The 6 films with (0001) faces that contain oxygen in the table come with their surface energy, ionisation energy, electron affinity and minimum direct gap. These are LDA results from GPAW.

```
crystal       crystal structure    film  surface energy (J/m²)  ionisation energy (eV)  electron affinity (eV)  minimum direct gap (eV)
Al2O3(0001)                R-3c   8.6 Å                  2.067                   6.706                   1.938                    4.792
LuOF(0001)                 R-3m  18.6 Å                  1.301                   6.864                   2.248                    4.873
MgSnO3(0001)                R-3   4.6 Å                  1.079                   5.873                   2.637                    3.382
Ga2O3(0001)                R-3c   9.0 Å                  1.558                   7.403                   4.517                    2.893
In2O3(0001)                R-3c   9.6 Å                  1.409                   6.726                   5.225                    1.500
GeO2(0001)               P3_221   9.4 Å                  1.105                   8.377                   5.392                    3.013
```

LuOF(0001) has the largest minimum direct gap here (4.873 eV). In2O3(0001) has the smallest (1.500 eV). The minimum direct gap and the electron affinity tend to move in opposite directions. The tendency does not hold for LuOF(0001) compared with Al2O3(0001). LuOF(0001) has the larger minimum direct gap, 4.873 eV against 4.792 eV. Its electron affinity of 2.248 eV is still larger than the 1.938 eV of Al2O3(0001).